Below are 7 crystals of four elements. For each one, the table shows the density of states near the Fermi level, mean nearest-neighbour distance and maximum atomic spin moment that come out of our LDA calculations in VASP.

```
crystal,DOS within 0.2 eV of the Fermi level (states/eV per atom),mean nearest-neighbour distance (Å),max. spin moment of an atom (μB)
FeCoC2O6 (R-3),0.87,1.4418,3.6
VAuC2O6 (R-3),0.52,1.4693,1.8
AuRuC2O6 (R-3),0.53,1.4713,0.6
VMn2AuO4 (Pmmm),0.54,2.0012,4.2
Sr2MnCoO6 (P4/mmm),0.64,2.0124,2.2
HfTaCrN3 (P3m1),0.39,2.1206,1.8
Ba2TaRuO6 (P4/mmm),0.41,2.1376,0.3
```

Of all these crystals, HfTaCrN3 shows the lowest density of states near the Fermi level at 0.39 states/eV per atom, while FeCoC2O6 reaches 0.87 states/eV per atom, the highest density of states near the Fermi level here. If we compare any two crystals, the one with the higher density of states near the Fermi level most often has the larger maximum atomic spin moment as well. Compare AuRuC2O6 with HfTaCrN3. With 0.53 states/eV per atom against 0.39 states/eV per atom, AuRuC2O6 has the higher density of states near the Fermi level, yet its maximum atomic spin moment of 0.6 μB comes out smaller than the 1.8 μB we find for HfTaCrN3. Among these crystals, 3 contain carbon. Their density of states near the Fermi level averages 0.64 states/eV per atom, compared with 0.49 states/eV per atom for the others.

Keep in mind that calculations like these cannot show whether every one of these crystals can be made. Some exist only on paper.